Calculated with PBEsol in the unnamed code, the change in volume per atom and maximum gap near the Fermi level of 12 point defects in crystals that contain oxygen are collected in the table below.

| crystal | crystal structure | defect | change in volume (%) | max. gap near the Fermi level (eV) |
|---|---|---|---|---|
| MgSiO3 | Cmcm | 25% Bi | 27.49 | 3.517 |
| LiNbO3 | R-3 | S-doped, cell of 40 atoms | 3.58 | 2.838 |
| SiO2 | I-42d | Ge-doped, cell of 24 atoms | 1.96 | 2.111 |
| InCuO2 | R-3m | 3.12% S | 1.69 | 0.372 |
| PbTiO3 | P4mm | Re-doped, cell of 40 atoms | 1.57 | 0.664 |
| GeSnO4 | P2/c | N-doped, cell of 24 atoms | 1.00 | 1.151 |
| La5YO9 | Cm | N-doped, cell of 30 atoms | 0.37 | 2.744 |
| LiTa2AgO6 | R3 | Sb-doped, cell of 40 atoms | -0.19 | 1.927 |
| LiNb3O8 | Cmcm | Pt-doped, cell of 48 atoms | -0.66 | 1.478 |
| SnSiO4 | C222_1 | Ga-doped, cell of 24 atoms | -0.72 | 3.009 |
| MgVO3 | Cmcm | Bi-doped, cell of 40 atoms | -0.95 | 1.290 |
| ScSbO4 | I-4 | Cd-doped, cell of 48 atoms | -2.46 | 3.133 |

No clear link between the change in volume per atom and the maximum gap near the Fermi level appears among these crystals. Of the entries, 3 contain silicon, and their mean maximum gap near the Fermi level is 2.879 eV, compared with 1.733 eV for the remaining crystals.